Crystals that contain iron: calculated net spin moments per atom

For 8 crystals that contain iron we calculated the net spin moments per atom with optB88-vdW, using VASP 6.6.1. The results are collected in the table below. Keep in mind that the geometries come from an earlier relaxation with r2SCAN. The mean atomic mass follows from the formula, so it does not depend on the method used.

```
crystal              net moment per atom (μB)  mean atomic mass (u)
Fe2TeO6 (P4_2/mnm)                      0.883                 37.25
Fe2TeS6 (P4_2/mnm)                      0.493                 47.96
LaFeO3 (R-3c)                           0.652                 48.55
Ba2TaFeO6 (Fm-3m)                       0.500                 60.74
Fe2TeSe6 (P4_2/mnm)                     0.509                 79.24
InFe (P6/mmm)                           0.980                 85.33
Fe3Pt (Cu3Au type)                      2.090                 90.65
InFe2Pb (Imm2)                          0.997                108.43
```

Sorting by net spin moment per atom and by mean atomic mass gives broadly similar orders, since crystals with a larger net spin moment per atom tend to have a higher mean atomic mass. Fe2TeO6 and Ba2TaFeO6 go against this tendency. The net spin moment per atom of Fe2TeO6 (0.883 μB) is larger than that of Ba2TaFeO6 (0.500 μB), yet its mean atomic mass (37.25 u) is lower than the mean atomic mass of Ba2TaFeO6 (60.74 u).